Minimum direct gap, effective electron mass and effective hole mass for a set of crystals of three elements

For 10 crystals of three elements, the minimum direct gap, effective electron mass and effective hole mass were calculated with r2SCAN, using VASP 6.6.1. The values are collected below. These values rest on structures relaxed earlier with PBE. Mean atomic masses are given for comparison. They follow from the formula and are not an output of the calculations.

<table>
<tr><th>crystal</th><th>structure</th><th>minimum direct gap (eV)</th><th>electron mass (mₑ)</th><th>mean atomic mass (u)</th><th>hole mass (mₑ)</th></tr>
<tr><td>Sc2PbS4</td><td>Pnma</td><td>2.1</td><td>0.69</td><td>60.8</td><td>0.618</td></tr>
<tr><td>ScAlN2</td><td>P-4m2</td><td>3.4</td><td>0.62</td><td>25.0</td><td>1.918</td></tr>
<tr><td>ScTaO4</td><td>I-4m2</td><td>3.4</td><td>0.52</td><td>48.3</td><td>1.868</td></tr>
<tr><td>Zr3PtS8</td><td>R-3m</td><td>0.9</td><td>0.44</td><td>60.4</td><td>0.694</td></tr>
<tr><td>Si6SnC7</td><td>R3m</td><td>2.7</td><td>0.44</td><td>26.5</td><td>0.603</td></tr>
<tr><td>Al8P7N</td><td>R3m</td><td>1.1</td><td>0.38</td><td>27.9</td><td>0.451</td></tr>
<tr><td>Mg2Zn3O5</td><td>I-4m2</td><td>2.0</td><td>0.27</td><td>32.5</td><td>1.010</td></tr>
<tr><td>Zn3CdO4</td><td>Cm</td><td>0.7</td><td>0.14</td><td>46.6</td><td>0.420</td></tr>
<tr><td>AlIn4P5</td><td>R3m</td><td>1.2</td><td>0.10</td><td>64.1</td><td>0.209</td></tr>
<tr><td>GaIn3P4</td><td>Cm</td><td>0.9</td><td>0.09</td><td>67.3</td><td>0.208</td></tr>
</table>

As a tendency, the crystals with the larger effective hole masses are also those with the larger effective electron masses, with some exceptions. One case against the tendency: Mg2Zn3O5 has an effective hole mass of 1.010 mₑ and Si6SnC7 one of 0.603 mₑ, but the effective electron mass of Mg2Zn3O5 (0.27 mₑ) is smaller than that of Si6SnC7 (0.44 mₑ). Split by whether they contain scandium, the crystals give mean effective electron masses of 0.61 mₑ (the 3 that do) and 0.27 mₑ (the rest). Of the crystals in the table, Sc2PbS4 has the largest effective electron mass, 0.69 mₑ, and GaIn3P4 the smallest, 0.09 mₑ.